Crystals of four elements and their calculated volume per atom and minimum direct gap

For 16 crystals of four elements, we calculated the volume per atom and minimum direct gap with r2SCAN+D3(BJ), using VASP 6.6.1, and collect the results in the following table.

```json
[
  {"crystal": "NbGaSe2S2 (Pm)", "volume per atom (Å³)": 22.53, "minimum direct gap (eV)": 0.20},
  {"crystal": "InBPN (R3m)", "volume per atom (Å³)": 13.76, "minimum direct gap (eV)": 0.32},
  {"crystal": "W2SnSe2S4 (Cm)", "volume per atom (Å³)": 20.57, "minimum direct gap (eV)": 0.64},
  {"crystal": "WMoSe2S2 (P-6m2)", "volume per atom (Å³)": 19.15, "minimum direct gap (eV)": 0.67},
  {"crystal": "Ga2In2AsP3 (Pm)", "volume per atom (Å³)": 23.26, "minimum direct gap (eV)": 0.71},
  {"crystal": "GaB3PN3 (P3m1)", "volume per atom (Å³)": 13.08, "minimum direct gap (eV)": 0.78},
  {"crystal": "GaIn2AsP2 (P3m1)", "volume per atom (Å³)": 24.41, "minimum direct gap (eV)": 0.86},
  {"crystal": "Ga4In4Se7S (Pm)", "volume per atom (Å³)": 26.60, "minimum direct gap (eV)": 0.94},
  {"crystal": "Mg2CdSn5O8 (Pm)", "volume per atom (Å³)": 16.94, "minimum direct gap (eV)": 1.17},
  {"crystal": "CuSbP2Se6 (C2)", "volume per atom (Å³)": 24.42, "minimum direct gap (eV)": 1.18},
  {"crystal": "WMo3Se2S6 (Imm2)", "volume per atom (Å³)": 18.55, "minimum direct gap (eV)": 1.19},
  {"crystal": "PtSn2Se5S (Cm)", "volume per atom (Å³)": 24.59, "minimum direct gap (eV)": 1.31},
  {"crystal": "Ag6AsPS6 (R3)", "volume per atom (Å³)": 20.53, "minimum direct gap (eV)": 1.85},
  {"crystal": "GaB3PN3 (Pmm2)", "volume per atom (Å³)": 11.72, "minimum direct gap (eV)": 1.88},
  {"crystal": "Na2Bi2SO3 (Imm2)", "volume per atom (Å³)": 19.65, "minimum direct gap (eV)": 1.91},
  {"crystal": "AlB3PN3 (Pmm2)", "volume per atom (Å³)": 11.36, "minimum direct gap (eV)": 1.91}
]
```

Although the minimum direct gap of Ag6AsPS6 (1.85 eV) is close to that of GaB3PN3 (Pmm2) (1.88 eV), the two differ clearly in volume per atom, with 20.53 Å³ and 11.72 Å³. For these crystals, the minimum direct gap and the volume per atom appear to vary independently of each other. The mean minimum direct gap is 0.71 eV for the 4 crystals that contain indium and 1.22 eV for all other entries.

These calculations say nothing about whether each crystal can be made. Some of them exist only on paper so far.